Listed below are 7 films with (110) faces with their mean nearest-neighbour distance and surface energy, as computed with PET-OMat-S+D3(BJ) in UPET.

```json
[
  {"crystal": "VCrO4(110)", "crystal structure": "Cmcm", "film": "9.2 Å", "mean nearest-neighbour distance (Å)": 1.77, "surface energy (J/m²)": 1.9},
  {"crystal": "GaN(110)", "crystal structure": "zinc blende", "film": "11.1 Å", "mean nearest-neighbour distance (Å)": 1.92, "surface energy (J/m²)": 2.1},
  {"crystal": "ZnO(110)", "crystal structure": "zinc blende", "film": "6.5 Å", "mean nearest-neighbour distance (Å)": 1.92, "surface energy (J/m²)": 1.2},
  {"crystal": "GaAlAs2(110)", "crystal structure": "I-42d", "film": "18.0 Å", "mean nearest-neighbour distance (Å)": 2.45, "surface energy (J/m²)": 0.9},
  {"crystal": "HgS(110)", "crystal structure": "zinc blende", "film": "6.2 Å", "mean nearest-neighbour distance (Å)": 2.52, "surface energy (J/m²)": 0.4},
  {"crystal": "AlCuTe2(110)", "crystal structure": "I-42d", "film": "8.5 Å", "mean nearest-neighbour distance (Å)": 2.55, "surface energy (J/m²)": 0.6},
  {"crystal": "CsCl(110)", "crystal structure": "rock salt", "film": "12.5 Å", "mean nearest-neighbour distance (Å)": 3.42, "surface energy (J/m²)": 0.3}
]
```

The surface energy is highest for GaN(110), at 2.1 J/m², and lowest for CsCl(110), at 0.3 J/m². The table shows a tendency for the surface energy and the mean nearest-neighbour distance to vary in opposite directions. Although GaN(110) has a higher surface energy than VCrO4(110) (2.1 J/m² and 1.9 J/m²), its mean nearest-neighbour distance of 1.92 Å is larger than the 1.77 Å of VCrO4(110).